Calculated maximum atomic spin moments for crystals that contain ruthenium

This table covers 11 crystals that contain ruthenium. The columns give maximum atomic spin moments, calculated with r2SCAN using GPAW. The mean atomic mass column is derived from the formula alone. Whether all of these crystals can be made is not shown by the calculations. Some exist only on paper.

```
crystal               mean atomic mass (u)  max. spin moment of an atom (μB)
CoRu4Mo3 (C2)                         93.9                             1.658
TiRuPb4O8 (Cmmm)                      79.0                             1.430
MnRu (Imma)                           78.0                             3.529
Cu2Ru (antifluorite)                  76.1                             1.632
RuPbO3 (I4/mcm)                       71.3                             1.367
Sr2TaRuO6 (P4/mmm)                    55.3                             0.833
HfTiTaRuO8 (P-1)                      53.0                             0.827
BaSrRu2O6 (Imm2)                      52.3                             1.426
KLaRu2O6 (I-42m)                      47.6                             1.422
CaRuO3 (I4/mcm)                       37.8                             1.461
Li4NiRu3O8 (R-3m)                     32.4                             1.681
```

Of all entries, MnRu has the largest maximum atomic spin moment (3.529 μB). HfTiTaRuO8 has the smallest (0.827 μB). Knowing the maximum atomic spin moment of a crystal here says little about its mean atomic mass. Averaged over the 8 crystals that contain oxygen, the maximum atomic spin moment is 1.306 μB. The remaining crystals give 2.273 μB.